The table lists the density and mean nearest-neighbour distance of 7 crystals of space group Cm, calculated with PBE in VASP.

| crystal | density (g/cm³) | mean nearest-neighbour distance (Å) |
|---|---|---|
| TaNb3AsP3 | 7.955 | 2.55 |
| La2Al6AuPt | 6.631 | 2.65 |
| YNb | 6.151 | 2.90 |
| SiGe2Pb | 5.854 | 2.51 |
| Li2TaNbO6 | 5.043 | 1.91 |
| Al3InO6 | 4.527 | 1.85 |
| ZrSi3O8 | 3.943 | 1.74 |

Crystals with a higher density mostly have a larger mean nearest-neighbour distance as well. Compare TaNb3AsP3 with YNb: TaNb3AsP3 has the higher density (7.955 g/cm³ versus 6.151 g/cm³) but the smaller mean nearest-neighbour distance (2.55 Å versus 2.90 Å). The density peaks at 7.955 g/cm³ for TaNb3AsP3 and bottoms out at 3.943 g/cm³ for ZrSi3O8.